## Computed lattice parameter a and maximum zone-centre phonon frequency without LO shift for a set of crystals of space group P3m1 that contain tellurium

Below are 11 crystals of space group P3m1 that contain tellurium. For each one, CP2K 2026.2 calculations at the LDA level give the lattice parameter a and maximum zone-centre phonon frequency without LO shift shown.

```
crystal     a (Å)  max. phonon at Γ, no LO shift (cm⁻¹)
Sn2TeSeS2    3.76                                 313.4
PTeI         3.90                                 317.6
In4TeSe2S    4.02                                 252.2
GaGe2SbTe5   4.13                                 174.8
Cd4TeSeS2    4.25                                 290.6
Cd2TeS       4.32                                 265.8
Cd4TeSe3     4.34                                 201.3
Bi2SbTe3     4.37                                 157.8
HgZnTe2      4.40                                 180.8
Cd2HgTe2Se   4.48                                 174.4
HgCdTe2      4.56                                 151.5
```

The lattice parameter a ranges from 3.76 Å for Sn2TeSeS2 up to 4.56 Å for HgCdTe2. As the lattice parameter a rises, the maximum zone-centre phonon frequency without LO shift tends to fall. Cd4TeSeS2 does not fit this tendency: its lattice parameter a is larger than that of In4TeSe2S (4.25 Å against 4.02 Å), yet its maximum zone-centre phonon frequency without LO shift is higher, 290.6 cm⁻¹ against 252.2 cm⁻¹. The mean lattice parameter a is 4.48 Å for the 3 crystals that contain mercury and 4.14 Å for the rest.